We calculated the formation energy and band gap of 9 crystals of space group Imma. The method was PBEsol. The program was Quantum ESPRESSO 7.5. The results are collected in the table below.

```
crystal    formation energy (eV/atom)  band gap (eV)
FeNiB2                         -0.376           0.00
WMoN                           -0.360           0.00
BaZrO3                         -3.394           3.15
Hf4SiC                         -0.368           0.00
Hf2SiN4                        -1.335           1.03
ScAlN2                         -1.617           0.78
MnCdGeO4                       -1.388           0.28
WMo                            -0.009           0.00
BaHfGe2O7                      -2.373           2.17
```

The formation energy and the band gap tend to move in opposite directions. Where the formation energy is higher, the band gap is usually smaller. A few crystals may not follow this. Be careful with this trend. For Hf2SiN4, the formation energy is -1.335 eV/atom and the band gap is 1.03 eV. For ScAlN2, the formation energy is -1.617 eV/atom and the band gap is 0.78 eV. Here the higher formation energy comes with a band gap that is larger.